Calculations with PET-OMat-S in UPET 0.3.1 gave the Debye temperature, elastic constant C11, bulk modulus and minimum optical phonon frequency shown below for 12 crystals of four elements.

| crystal | structure | elastic Debye temperature (K) | C11 (GPa) | bulk modulus (GPa) | min. optical phonon at Γ (cm⁻¹) |
|---|---|---|---|---|---|
| AlInAg2Te4 | I-4 | 170.62 | 51.4 | 38.8 | 30 |
| ErScGaAu | F-43m | 181.82 | 105.0 | 81.6 | 36 |
| LiIn2AgS4 | I-4 | 235.50 | 55.8 | 42.8 | 51 |
| In2Ni3PBr | R3m | 276.59 | 110.8 | 68.8 | 79 |
| ZrHfAl2Au2 | P-62m | 292.01 | 188.8 | 130.0 | 75 |
| Al4CdAs4Te | R3m | 305.72 | 106.3 | 59.1 | 30 |
| TiTaSiC | R3m | 317.49 | 251.1 | 172.9 | 152 |
| CaYFe2O5 | P4/mmm | 452.54 | 218.5 | 121.9 | -134 |
| MnGa4FeO8 | F-43m | 478.05 | 200.1 | 159.1 | 126 |
| TiCoNi3Si10 | R3m | 480.23 | 208.6 | 137.7 | 66 |
| Y3AlInN5 | R3m | 487.19 | 281.6 | 162.2 | 70 |
| TiNb2CN2 | P-6m2 | 724.63 | 494.8 | 272.9 | 145 |

Crystals with a higher bulk modulus mostly have a higher elastic constant C11 as well. One exception is MnGa4FeO8 against CaYFe2O5: MnGa4FeO8 has the higher bulk modulus (159.1 GPa against 121.9 GPa), yet its elastic constant C11 is lower (200.1 GPa against 218.5 GPa). Averaged over the 3 crystals that contain titanium, the elastic constant C11 is 318.2 GPa. Over the remaining crystals it is 146.5 GPa. TiNb2CN2 has the highest elastic constant C11 in the table, 494.8 GPa, and AlInAg2Te4 the lowest, 51.4 GPa.

Negative entries in the phonon frequency table represent imaginary frequencies. Where these occur, the structure is dynamically unstable as given. Whether all listed crystals can be made is not established by these calculations. Some are known only on paper.